This table gives the maximum gap near the Fermi level, maximum shift of a host atom and outward shift of the neighbours of 16 point defects in crystals that contain zirconium as calculated with PBEsol in the unnamed plane-wave code.

\begin{tabular}{lrrrrr}
\hline
crystal & crystal structure & defect & max. gap near the Fermi level (eV) & max. shift of a host atom (Å) & mean outward shift of neighbours (Å) \\
\hline
ZrHfO4 & I-4m2 & Hf-on-Zr antisite, cell of 30 atoms & 4.096 & 0.0 & -0.010 \\
ZrHfSO3 & Pmm2 & Hf-on-Zr antisite, cell of 24 atoms & 1.978 & 0.0 & -0.015 \\
ZrHf2SeS5 & – & Se-on-S antisite (site 2 of 3), sheet, cell of 36 atoms & 0.849 & 0.0 & 0.014 \\
Zr4BrN4Cl3 & – & Br-on-Cl antisite (site 2 of 2), sheet, cell of 36 atoms & 1.781 & 0.0 & 0.005 \\
ZrTiGe2O8 & Immm & Ti-on-Zr antisite, cell of 48 atoms & 1.327 & 0.1 & -0.099 \\
ZrHf2Si3N8 & P1 & N vacancy (site 8 of 8), cell of 27 atoms & 1.078 & 0.2 & -0.085 \\
Zr2HfTiO8 & I-42m & O vacancy (4-fold site), cell of 23 atoms & 2.490 & 0.2 & -0.135 \\
ZrTi2Pb3O9 & Pmm2 & O vacancy (site 2 of 6), cell of 29 atoms & 0.810 & 0.2 & 0.083 \\
ZrHf3O8 & Amm2 & Hf vacancy (site 1 of 2), cell of 23 atoms & 3.191 & 0.3 & 0.064 \\
SrSc2ZrO6 & Pmc2\_1 & Sc vacancy, cell of 39 atoms & 3.232 & 0.3 & 0.137 \\
ZrHf2TiO8 & P-42m & Zr vacancy, cell of 47 atoms & 3.076 & 0.3 & 0.190 \\
ZrSeS & – & S vacancy, sheet, cell of 35 atoms & 0.644 & 0.4 & 0.401 \\
Ca4ZrHf3S12 & Pm & S vacancy (site 10 of 12), cell of 39 atoms & 0.464 & 0.4 & 0.429 \\
ZrO2 & P2\_1/c & Zr vacancy, cell of 23 atoms & 3.291 & 0.8 & 0.218 \\
ZrPtSn2Se4S4 & – & Sn-on-Se antisite (next to 2 Sn and 1 Zr), sheet, cell of 36 atoms & 0.386 & 0.8 & 0.211 \\
ZrTi3O8 & Pmm2 & Zr vacancy, cell of 47 atoms & 1.965 & 1.1 & 0.359 \\
\hline
\end{tabular}

In the outward shift of the neighbours column, the top value is found for the S vacancy in Ca4ZrHf3S12 and the bottom value for the O vacancy in Zr2HfTiO8, 0.429 Å and -0.135 Å respectively. As a rule, where the maximum shift of a host atom is larger, the outward shift of the neighbours is larger too. Compare the O vacancy in Zr2HfTiO8 with the Se-on-S antisite in ZrHf2SeS5: although the O vacancy in Zr2HfTiO8 has the larger maximum shift of a host atom, 0.2 Å as opposed to 0.0 Å, its outward shift of the neighbours (-0.135 Å) is smaller than that of the Se-on-S antisite in ZrHf2SeS5 (0.014 Å). The tendency is broken by the N vacancy in ZrHf2Si3N8 and the Br-on-Cl antisite in Zr4BrN4Cl3 as well. Here the larger maximum shift of a host atom belongs to the N vacancy in ZrHf2Si3N8, 0.2 Å as opposed to 0.0 Å, whereas the outward shift of the neighbours is smaller for the N vacancy in ZrHf2Si3N8 (-0.085 Å) than for the Br-on-Cl antisite in Zr4BrN4Cl3 (0.005 Å).